# Table of ionisation energy, minimum direct gap and surface energy for films that contain selenium

Calculations with PBEsol in GPAW supplied the ionisation energy, minimum direct gap and surface energy shown below for 15 films that contain selenium.

<table>
<tr><th>crystal</th><th>crystal structure</th><th>film</th><th>ionisation energy (eV)</th><th>minimum direct gap (eV)</th><th>surface energy (J/m²)</th></tr>
<tr><td>Bi2Se3(100)</td><td>Pnma</td><td>5.8 Å</td><td>5.5</td><td>1.17</td><td>0.1</td></tr>
<tr><td>GaAuTeSe(11-20)</td><td>R3m</td><td>8.6 Å</td><td>5.2</td><td>0.87</td><td>0.1</td></tr>
<tr><td>Rb2Se3(110)</td><td>Cmc2_1</td><td>18.7 Å</td><td>3.9</td><td>0.79</td><td>0.2</td></tr>
<tr><td>GaCuSeS(11-20)</td><td>P3m1</td><td>7.7 Å</td><td>5.2</td><td>0.71</td><td>0.2</td></tr>
<tr><td>NaInSe2(11-20)</td><td>R-3m</td><td>4.0 Å</td><td>5.6</td><td>2.26</td><td>0.2</td></tr>
<tr><td>Zn2TeSe(11-20)</td><td>P3m1</td><td>4.1 Å</td><td>5.8</td><td>2.74</td><td>0.3</td></tr>
<tr><td>ZnCdSe2(010)</td><td>Cm</td><td>4.1 Å</td><td>6.0</td><td>2.38</td><td>0.3</td></tr>
<tr><td>LiGaSeS(100)</td><td>Pmn2_1</td><td>7.8 Å</td><td>6.0</td><td>2.28</td><td>0.3</td></tr>
<tr><td>CdSe(110)</td><td>zinc blende</td><td>8.6 Å</td><td>5.7</td><td>1.35</td><td>0.3</td></tr>
<tr><td>Pb3TeSe2(010)</td><td>C2/c</td><td>13.2 Å</td><td>4.7</td><td>0.55</td><td>0.4</td></tr>
<tr><td>Ga2HgSe2(010)</td><td>C2/m</td><td>3.7 Å</td><td>5.0</td><td>1.43</td><td>0.4</td></tr>
<tr><td>Pb6SeS5(10-10)</td><td>P-3m1</td><td>7.3 Å</td><td>5.1</td><td>0.97</td><td>0.4</td></tr>
<tr><td>LiInSe2(110)</td><td>I-42d</td><td>6.3 Å</td><td>5.8</td><td>1.82</td><td>0.5</td></tr>
<tr><td>SnSe2(110)</td><td>I-42d</td><td>10.2 Å</td><td>5.9</td><td>1.09</td><td>0.5</td></tr>
<tr><td>Y2SeC(11-20)</td><td>R-3m</td><td>7.4 Å</td><td>3.4</td><td>0.87</td><td>1.4</td></tr>
</table>

At one end of the range stands Zn2TeSe(11-20), with a minimum direct gap of 2.74 eV. At the other stands Pb3TeSe2(010), with 0.55 eV. There is a general tendency for the ionisation energy to be higher in crystals with a larger minimum direct gap. Compared with SnSe2(110), NaInSe2(11-20) has the larger minimum direct gap (2.26 eV against 1.09 eV) and yet the lower ionisation energy (5.6 eV against 5.9 eV).